# Calculated maximum shift of a host atom, defect formation energy and outward shift of the neighbours of point defects in crystals that contain selenium

For 7 point defects in crystals that contain selenium, the maximum shift of a host atom, defect formation energy and outward shift of the neighbours were calculated with PBE using the unnamed code. The results are given in the table below.

```json
[
  {"crystal": "TiSeS", "crystal structure": "–", "defect": "S vacancy, sheet, cell of 35 atoms", "max. shift of a host atom (Å)": 0.43, "defect formation energy (eV)": 1.8, "mean outward shift of neighbours (Å)": 0.430},
  {"crystal": "Ga2TeSe", "crystal structure": "–", "defect": "Se-on-Ga antisite (next to 1 Ga and 3 Te), sheet, cell of 64 atoms", "max. shift of a host atom (Å)": 0.27, "defect formation energy (eV)": 2.2, "mean outward shift of neighbours (Å)": 0.198},
  {"crystal": "Zn7HgSe2S6", "crystal structure": "Cm", "defect": "Zn-on-S antisite (site 5 of 6), cell of 32 atoms", "max. shift of a host atom (Å)": 0.34, "defect formation energy (eV)": 4.2, "mean outward shift of neighbours (Å)": 0.129},
  {"crystal": "Cu3Se2", "crystal structure": "P-42_1m", "defect": "Cu vacancy (8-fold site), cell of 29 atoms", "max. shift of a host atom (Å)": 0.14, "defect formation energy (eV)": 0.1, "mean outward shift of neighbours (Å)": 0.007},
  {"crystal": "WSe2", "crystal structure": "–", "defect": "Se vacancy, sheet, cell of 35 atoms", "max. shift of a host atom (Å)": 0.16, "defect formation energy (eV)": 2.7, "mean outward shift of neighbours (Å)": -0.054},
  {"crystal": "CdSnTeSe", "crystal structure": "R3m", "defect": "Sn-on-Te antisite, cell of 28 atoms", "max. shift of a host atom (Å)": 0.35, "defect formation energy (eV)": 1.3, "mean outward shift of neighbours (Å)": -0.054},
  {"crystal": "Cd4SeS3", "crystal structure": "Pmm2", "defect": "Se vacancy, cell of 31 atoms", "max. shift of a host atom (Å)": 0.72, "defect formation energy (eV)": 2.6, "mean outward shift of neighbours (Å)": -0.171}
]
```

In this set of crystals, the maximum shift of a host atom varied without any apparent dependence on the outward shift of the neighbours. Of the crystals in the table, the S vacancy in TiSeS had the largest outward shift of the neighbours (0.430 Å) and the Se vacancy in Cd4SeS3 the smallest outward shift of the neighbours (-0.171 Å).